# Overview of lattice parameter a and Grüneisen parameter in crystals of space group Pm-3m that contain carbon

Each of the 6 crystals of space group Pm-3m that contain carbon in the table was calculated with PET-OMAD-S in UPET, and the columns give the resulting lattice parameter a and Grüneisen parameter.

\begin{tabular}{lrr}
\hline
crystal & a (Å) & Grüneisen parameter at 300 K \\
\hline
HfNb3C4 & 4.4869 & 1.875 \\
ZrNb3C4 & 4.5005 & 1.878 \\
Sc3PbC & 4.5053 & 1.380 \\
Hf3NbC4 & 4.5642 & 1.757 \\
Zr3HfC4 & 4.6546 & 1.244 \\
Y3TlC & 4.8603 & 1.102 \\
\hline
\end{tabular}

The largest Grüneisen parameter in the table belongs to ZrNb3C4 (1.878), the smallest to Y3TlC (1.102). As a tendency, lattice parameter a and Grüneisen parameter move in opposite directions across these crystals.

Against this tendency, ZrNb3C4 combines a larger lattice parameter a than HfNb3C4 (4.5005 Å against 4.4869 Å) with a Grüneisen parameter that is larger (1.878 against 1.875). In lattice parameter a, ZrNb3C4 and Sc3PbC are close, at 4.5005 Å and 4.5053 Å, yet in Grüneisen parameter they are well apart, at 1.878 and 1.380. The mean Grüneisen parameter is 1.837 among the 3 crystals that contain niobium and 1.242 among the others.